Each of the 9 crystals that contain indium below was calculated with r2SCAN+D3(BJ)-ATM in the unnamed plane-wave code, and the table gives the resulting Debye temperature and band gap. These calculations say nothing about whether each crystal can be made, and some of them exist only on paper.

| crystal | elastic Debye temperature (K) | band gap (eV) |
|---|---|---|
| ScInO3 (R3c) | 532.76 | 3.544 |
| ScInN2 (P3m1) | 419.74 | 1.822 |
| YScInN3 (Imm2) | 598.52 | 1.602 |
| Al2In2SbAsP2 (Pmm2) | 320.60 | 1.152 |
| AlIn2N3 (Cm) | 485.96 | 1.096 |
| In3AsP2 (Imm2) | 283.27 | 0.741 |
| GaIn2N3 (Cm) | 443.76 | 0.539 |
| GaIn3As3P (Amm2) | 281.44 | 0.389 |
| InSe (rock salt) | 178.05 | 0.000 |

The band gap ranges from 0.000 eV for InSe up to 3.544 eV for ScInO3. On the whole, the Debye temperature rises with the band gap: where the band gap is larger, the Debye temperature tends to be higher too.

One case against the tendency: ScInN2 has a band gap of 1.822 eV and AlIn2N3 one of 1.096 eV, but the Debye temperature of ScInN2 (419.74 K) is lower than that of AlIn2N3 (485.96 K). Al2In2SbAsP2 and GaIn2N3 also go against the trend. Al2In2SbAsP2 has the larger band gap (1.152 eV against 0.539 eV), yet its Debye temperature is lower (320.60 K against 443.76 K). Averaged over the 3 crystals that contain scandium, the band gap is 2.323 eV. Over the rest it is 0.653 eV.